# Table of volume per atom, density and net spin moment per atom for crystals that contain bismuth

For each of 8 crystals that contain bismuth, the file records the volume per atom, density and net spin moment per atom as calculated with PBEsol using VASP.

| crystal | structure | volume per atom (Å³) | density (g/cm³) | net moment per atom (μB) |
|---|---|---|---|---|
| TiAl2BiO6 | P4/mmm | 9.9 | 6.8 | 0.1 |
| Sc2FeBiO6 | R3 | 12.2 | 6.1 | 0.5 |
| Sr2FeBiO6 | P4/mmm | 13.5 | 6.6 | 0.4 |
| MnCoBi | Pnma | 16.8 | 10.6 | 1.5 |
| AlRuBi2O6 | R-3 | 11.5 | 9.3 | 0.1 |
| ScFeBi2O6 | C2/m | 12.7 | 8.1 | 0.3 |
| SmBi | rock salt | 33.3 | 9.0 | 2.7 |
| RuPb2BiO6 | Fm-3m | 14.6 | 9.3 | 0.3 |

In most cases, the entries with a larger net spin moment per atom are also those with a larger volume per atom. Sc2FeBiO6 and RuPb2BiO6 go against this tendency. The net spin moment per atom of Sc2FeBiO6 is larger (0.5 μB compared with 0.3 μB), but its volume per atom, at 12.2 Å³, is smaller than the 14.6 Å³ of RuPb2BiO6.